### Crystals that contain indium: mean nearest-neighbour distance, formation energy and density

Calculations with MACE-MPA-0+D3(BJ) in MACE gave the mean nearest-neighbour distance, formation energy and density of 20 crystals that contain indium. The table shows the results.

```
crystal        structure  mean nearest-neighbour distance (Å)  formation energy (eV/atom)  density (g/cm³)
In4Sb3As              Cm                                 2.74                       −0.07              5.6
In7BAs2P6             Pm                                 2.43                       −0.08              4.9
In5Sb2As3            R3m                                 2.69                       −0.10              5.6
Al3InSb3As           R3m                                 2.57                       −0.12              4.6
GaIn3P4               Pm                                 2.46                       −0.22              4.6
AlInAs2            F-43m                                 2.51                       −0.27              4.8
Al2GaIn2As5           Cm                                 2.48                       −0.29              4.9
In2TeSe           P6_3mc                                 2.75                       −0.37              5.5
In2TeSe             P3m1                                 2.75                       −0.37              5.6
In3Sb3Te2SeS6         Cm                                 2.68                       −0.42              5.4
GaInCu2S4            I-4                                 2.31                       −0.60              4.6
ScInN2              R-3m                                 2.26                       −0.97              6.6
Y2InN3              C2/m                                 2.39                       −1.22              6.7
Zn2In2CdO6           R3m                                 2.06                       −1.54              6.2
Sc4InN5             C2/m                                 2.21                       −1.67              5.3
In2O3               R-3c                                 2.14                       −1.80              7.1
In2O3               Ia-3                                 2.16                       −1.82              6.9
Ca2InSbO6         P4/mmm                                 2.13                       −2.21              5.1
YInO3               P3m1                                 2.23                       −2.69              6.3
Hf2In2O7            C2/m                                 2.00                       −2.70              6.9
```

There is a trend between the formation energy and the mean nearest-neighbour distance. Crystals with a higher formation energy mostly show a larger mean nearest-neighbour distance. In7BAs2P6 and In2TeSe (P6_3mc) break the pattern. The formation energy is −0.08 eV/atom for In7BAs2P6 and −0.37 eV/atom for In2TeSe (P6_3mc). The mean nearest-neighbour distance is 2.43 Å for In7BAs2P6 and 2.75 Å for In2TeSe (P6_3mc), so that of In7BAs2P6 is smaller.